The table below lists Drude plasma energy, shear modulus, lattice parameter c and minimum optical phonon frequency for 9 crystals with the hcp structure. All values were calculated with PBEsol in Quantum ESPRESSO 7.5.

| crystal | Drude plasma energy (eV) | shear modulus (GPa) | c (Å) | min. optical phonon at Γ (cm⁻¹) |
|---|---|---|---|---|
| Fe | 7.0 | 207 | 3.838 | 249.2 |
| Co | 6.5 | 121 | 3.969 | 163.2 |
| Os | 8.6 | 283 | 4.309 | 168.5 |
| Tc | 8.3 | 154 | 4.356 | 58.8 |
| Ir | 9.4 | 162 | 4.407 | 126.5 |
| Ti | 3.9 | 45 | 4.585 | 127.9 |
| Hf | 4.3 | 56 | 4.996 | 80.2 |
| Sc | 3.9 | 35 | 5.075 | 136.9 |
| Y | 4.2 | 27 | 5.563 | 88.3 |

Crystals with a higher shear modulus mostly have a higher Drude plasma energy as well. It is a tendency, not a strict rule. Ti is one case that doesn't fit. Its shear modulus of 45 GPa is higher than the 27 GPa of Y. Its Drude plasma energy of 3.9 eV is lower than the 4.2 eV of Y.